### Calculated surface energy and mean nearest-neighbour distance of films with (010) faces

The table below lists the surface energy and mean nearest-neighbour distance of 9 films with (010) faces, all calculated with PET-OMat-S in UPET 0.3.1.

```
crystal        crystal structure   film  surface energy (J/m²)  mean nearest-neighbour distance (Å)
NbW2Mo3(010)                Cmm2  6.8 Å                  2.859                                2.700
FeCo2Pt(010)                C2/m  3.9 Å                  2.220                                2.422
VW2N3(010)                  Amm2  5.7 Å                  2.107                                2.059
Al3CoNi2(010)             P2_1/m  8.0 Å                  1.659                                2.435
NiPt5Si3(010)               Amm2  5.6 Å                  1.488                                2.364
NiPdSi2(010)              P2_1/m  5.1 Å                  1.351                                2.296
LuZr(010)                     Cm  6.6 Å                  1.224                                3.104
Al3Cu(010)                  R-3m  5.6 Å                  0.986                                2.554
Ag2S(010)                   Cmcm  7.4 Å                  0.111                                2.405
```

Sorting the table by mean nearest-neighbour distance does not put the surface energy into any recognisable order. Compare Al3CoNi2(010) with Ag2S(010). Their mean nearest-neighbour distance is almost identical, at 2.435 Å and 2.405 Å, yet the surface energy is 1.659 J/m² for Al3CoNi2(010) and 0.111 J/m² for Ag2S(010).